### Calculated volume per atom and density for crystals of space group P6_3/mmc that contain zinc

For 11 crystals of space group P6_3/mmc that contain zinc, the volume per atom and density were calculated with MACE-MPA-0, using MACE. The results are collected in the table that follows. No calculation was needed for the mean atomic mass, which is fixed by the composition of each crystal.

```
crystal	volume per atom (Å³)	density (g/cm³)	mean atomic mass (u)
DyZnTl	22.8	10.49	144
GdZnTl	23.5	10.06	142
LaZnTl	25.8	8.77	136
Zn2Ag	15.6	8.48	80
ScZnTl	20.7	8.41	105
Zr3Zn	20.6	6.85	85
LiZn3	14.5	5.82	51
MgZn3	16.1	5.68	55
Zn4Ga2O7	11.7	5.58	39
MgZn2	16.5	5.19	52
MgZn	18.2	4.10	45
```

The spread in density is bounded by MgZn, at 4.10 g/cm³, and DyZnTl, at 10.49 g/cm³. Broadly speaking, density and mean atomic mass increase together in this table. The tendency does not hold everywhere. For Zn2Ag, the density is 8.48 g/cm³, above the 8.41 g/cm³ of ScZnTl, but the mean atomic mass of Zn2Ag, 80 u, is lower than that of ScZnTl, 105 u.